Crystals that contain oxygen, calculated longitudinal speed of sound and effective electron mass

The following table contains calculated values of the longitudinal speed of sound and effective electron mass for 9 crystals that contain oxygen. The calculations were carried out in the unnamed code with PBE. The mean atomic mass is determined by the formula alone and does not come from the calculations.

| crystal | structure | longitudinal speed of sound (km/s) | mean atomic mass (u) | electron mass (mₑ) |
|---|---|---|---|---|
| KLaSn2O6 | P4/mmm | 6.4 | 51.14 | 0.192 |
| MgZnSn4O10 | Amm2 | 6.1 | 45.28 | 0.236 |
| HfCd2SnO6 | R3 | 5.7 | 61.80 | 0.254 |
| LuGaO3 | R3c | 5.2 | 58.54 | 0.354 |
| Zr4Te3SO4 | R3 | 5.0 | 70.31 | 1.270 |
| Na3LiO2 | Ibam | 5.0 | 17.98 | 0.263 |
| AlGaBi2O6 | R3 | 4.6 | 61.07 | 0.519 |
| Cu4SO | P-43m | 4.2 | 50.37 | 0.589 |
| SnSiO4 | C222_1 | 3.3 | 35.13 | 0.579 |

The highest longitudinal speed of sound in the table is found for KLaSn2O6 (6.4 km/s), the lowest for SnSiO4 (3.3 km/s). For most entries, a higher longitudinal speed of sound is accompanied by a smaller effective electron mass. An exception is found in Zr4Te3SO4 and SnSiO4: Zr4Te3SO4 has the higher longitudinal speed of sound of the two (5.0 km/s against 3.3 km/s), yet its effective electron mass is larger than that of SnSiO4 (1.270 mₑ against 0.579 mₑ).